## Effective hole mass, effective electron mass and minimum direct gap of crystals that contain chlorine

The table lists effective hole mass, effective electron mass and minimum direct gap for 8 crystals that contain chlorine, calculated with PBE in PySCF. All geometries come from a prior relaxation with PBEsol.

| crystal | hole mass (mₑ) | electron mass (mₑ) | minimum direct gap (eV) |
|---|---|---|---|
| Tl3Br2Cl (P-6m2) | 0.345 | 0.25 | 1.841 |
| CaCl2 (Pnnm) | 3.263 | 0.90 | 5.405 |
| Cs2Pb2BrCl5 (Cmmm) | 0.184 | 0.27 | 1.858 |
| Cs2SnPbCl6 (P4/mmm) | 0.118 | 0.20 | 1.109 |
| CsGeBrCl2 (P4/mmm) | 0.052 | 0.08 | 0.359 |
| CsPbBrCl2 (P4/mmm) | 0.149 | 0.19 | 1.443 |
| Ca3PCl3 (Pm-3m) | 0.419 | 0.41 | 1.826 |
| CsPbIBrCl (Pmmm) | 0.145 | 0.16 | 1.320 |

Where the minimum direct gap is larger, the effective hole mass is usually larger too. Cs2Pb2BrCl5 and Ca3PCl3 go against this: Cs2Pb2BrCl5 has the larger minimum direct gap (1.858 eV against 1.826 eV), yet its effective hole mass is smaller, 0.184 mₑ against 0.419 mₑ. The minimum direct gap ranges from 0.359 eV for CsGeBrCl2 to 5.405 eV for CaCl2. For the remaining entries the mean minimum direct gap is 3.024 eV, against 1.218 eV for the 5 that contain caesium.

The calculations leave open whether all of these crystals can be made. A few exist only on paper.